### Calculated change in volume per atom and distance to the site's neighbours of point defects in crystals that contain gallium

Using UPET 0.3.1 and PET-MAD-S 1.6, we obtained the change in volume per atom and distance to the site's neighbours of 11 point defects in crystals that contain gallium, listed in the table that follows.

```
crystal      crystal structure                      defect  change in volume (%)  mean distance to neighbours (Å)
GaAg2                    P-62m  Sn-doped, cell of 27 atoms                   2.2                             2.92
Al3GaIn2Sb6                 Cm                    5.56% Te                   0.3                             2.86
Al2GaSb3                  Imm2  Se-doped, cell of 30 atoms                  -1.0                             2.63
Ga5As4P                    R3m                    6.25% Bi                   1.8                             2.62
Ga6AsP5                     Pm  Pb-doped, cell of 24 atoms                   3.3                             2.61
Ga2SbAs                   Pmm2                    8.33% Sn                   0.9                             2.59
Ga8Sb3As2P3                 Pm  Sn-doped, cell of 32 atoms                  -0.1                             2.57
Ga3In2P5                  Imm2  Sn-doped, cell of 30 atoms                   2.6                             2.56
GaIn2As3                  Imm2  Ge-doped, cell of 30 atoms                   0.0                             2.52
Sc3GaN4                   Pmmm                     6.25% O                   0.0                             2.28
GaAlN2                    P3m1  Zn-doped, cell of 32 atoms                   1.0                             2.01
```

The distance to the site's neighbours ranges from 2.01 Å for Zn-doped GaAlN2 to 2.92 Å for Sn-doped GaAg2. We find no clear relation between the distance to the site's neighbours and the change in volume per atom in this table. Although their distance to the site's neighbours is nearly identical, 2.61 Å for Pb-doped Ga6AsP5 and 2.59 Å for Ga2SbAs with 8.33% Sn, the two differ clearly in change in volume per atom, with 3.3 % and 0.9 %.